Calculated density of states near the Fermi level and degree of spin polarisation near the Fermi level of crystals that contain ruthenium

This entry covers 8 crystals that contain ruthenium. Their density of states near the Fermi level and degree of spin polarisation near the Fermi level were calculated with PBE, using FLEUR. The crystal structures had been relaxed with PBEsol before these calculations.

| crystal | structure | DOS within 0.2 eV of the Fermi level (states/eV per atom) | degree of spin polarisation (%) |
|---|---|---|---|
| RuPbO3 | cubic perovskite | 0.5 | 7.5 |
| Co2NiRu3 | Cmmm | 1.2 | 1.6 |
| CoNi2Ru | R3m | 1.3 | 20.9 |
| Sr2ZrRuO6 | C2/m | 0.3 | 98.5 |
| Co2RhRu | Cmmm | 1.3 | 1.6 |
| CoNi2Ru | P-6m2 | 1.4 | 34.9 |
| Fe6Ru | C2/m | 1.0 | 27.0 |
| Fe2Ni3Ru | P4/mmm | 0.9 | 15.2 |

These data show no clear trend of density of states near the Fermi level with degree of spin polarisation near the Fermi level.